## Results for crystals of space group P-6m2 that contain nitrogen: elastic constant C13 and transverse speed of sound

The calculations used PBEsol as implemented in VASP 6.6.1. They were carried out for 13 crystals of space group P-6m2 that contain nitrogen. The table gives the resulting elastic constant C13 and transverse speed of sound.

```json
[
  {"crystal": "HfNbN2", "C13 (GPa)": 164.4, "transverse speed of sound (km/s)": 3.9},
  {"crystal": "WN2", "C13 (GPa)": 216.0, "transverse speed of sound (km/s)": 4.4},
  {"crystal": "HfW5N6", "C13 (GPa)": 259.4, "transverse speed of sound (km/s)": 3.0},
  {"crystal": "TiWN2", "C13 (GPa)": 141.9, "transverse speed of sound (km/s)": 4.7},
  {"crystal": "Mn3N", "C13 (GPa)": 177.6, "transverse speed of sound (km/s)": 5.1},
  {"crystal": "WMo3N4", "C13 (GPa)": 228.7, "transverse speed of sound (km/s)": 4.7},
  {"crystal": "MgTiAl2N4", "C13 (GPa)": 73.2, "transverse speed of sound (km/s)": 4.9},
  {"crystal": "Zr2TiNbN4", "C13 (GPa)": 152.7, "transverse speed of sound (km/s)": 4.6},
  {"crystal": "ZrTiN2", "C13 (GPa)": 131.9, "transverse speed of sound (km/s)": 4.8},
  {"crystal": "ZrHf3N4", "C13 (GPa)": 138.5, "transverse speed of sound (km/s)": 3.8},
  {"crystal": "TaMoN2", "C13 (GPa)": 219.6, "transverse speed of sound (km/s)": 4.0},
  {"crystal": "Zr2Mo3N5", "C13 (GPa)": 172.8, "transverse speed of sound (km/s)": 4.4},
  {"crystal": "NbMo3N4", "C13 (GPa)": 223.0, "transverse speed of sound (km/s)": 5.1}
]
```

The mean transverse speed of sound is 3.6 km/s for the 3 crystals that contain hafnium. For the rest it is 4.7 km/s. The transverse speeds of sound and the elastic constants C13 of these crystals appear unrelated.